# Data set of formation energy and mean nearest-neighbour distance for crystals of space group Cmcm

The formation energy and mean nearest-neighbour distance given here for 8 crystals of space group Cmcm were obtained by calculation, using PBEsol as implemented in Quantum ESPRESSO. The mean atomic mass needs no calculation. It is given by the formula of each crystal.

| crystal | mean atomic mass (u) | formation energy (eV/atom) | mean nearest-neighbour distance (Å) |
|---|---|---|---|
| Ga2O3 | 37.5 | -1.6883 | 1.961 |
| WMoO5 | 51.4 | -1.8967 | 1.865 |
| TaInO4 | 60.0 | -2.2515 | 1.891 |
| CsCuO | 70.8 | -0.9885 | 2.214 |
| CsAgO | 85.6 | -0.7708 | 2.338 |
| NaHg | 111.8 | -0.2502 | 3.059 |
| CsAuO | 115.3 | -0.8231 | 2.329 |
| CuAuTe | 129.4 | 0.1480 | 2.574 |

The formation energy and the mean nearest-neighbour distance tend to go together in this table: a higher formation energy usually comes with a larger mean nearest-neighbour distance. Not every pair follows the trend. WMoO5, whose formation energy is higher than that of TaInO4 (-1.8967 eV/atom versus -2.2515 eV/atom), has a mean nearest-neighbour distance of 1.865 Å, which is smaller than the 1.891 Å found for TaInO4. The largest mean nearest-neighbour distance in the table belongs to NaHg, at 3.059 Å. The smallest belongs to WMoO5, at 1.865 Å.